# Computed formation energy, density and mean nearest-neighbour distance for crystals of four elements

For 10 crystals of four elements, the following table gives the formation energy, density and mean nearest-neighbour distance as calculated with MACE-MPA-0 in MACE. The mean atomic mass is not a result of the calculations. It follows directly from the formula.

| crystal | mean atomic mass (u) | formation energy (eV/atom) | density (g/cm³) | mean nearest-neighbour distance (Å) |
|---|---|---|---|---|
| GdY2SbC (P4/mmm) | 93.77 | -0.6662 | 6.6 | 2.652 |
| BaZrAl4Ge4 (P2/m) | 62.70 | -0.2453 | 4.7 | 2.629 |
| Zn2SiGeAs4 (Pc) | 66.40 | -0.1842 | 4.8 | 2.426 |
| Ba2SrHf3O9 (Cmmm) | 69.45 | -3.5247 | 7.9 | 2.258 |
| NbVCS (R3m) | 46.98 | -0.7003 | 6.1 | 2.233 |
| CaHf2ZnO6 (P4/mmm) | 55.84 | -2.7847 | 6.8 | 2.205 |
| SrTa2SnO6 (P4/mmm) | 66.42 | -2.6048 | 8.2 | 2.186 |
| Ti2SnPb3O9 (P4/mmm) | 65.34 | -2.1229 | 8.3 | 2.148 |
| ZrHf2TiO8 (Amm2) | 52.01 | -3.4598 | 7.7 | 2.001 |
| HfCd2SiO6 (Cm) | 52.74 | -2.2392 | 7.6 | 1.966 |

On the whole, crystals with a higher density have a lower formation energy, though not every pair follows this. Not every crystal fits, though. Ti2SnPb3O9 has a higher density than CaHf2ZnO6 (8.3 g/cm³ against 6.8 g/cm³), yet a higher formation energy (-2.1229 eV/atom against -2.7847 eV/atom). The 6 crystals that contain oxygen have a mean formation energy of -2.7893 eV/atom. The others average -0.4490 eV/atom.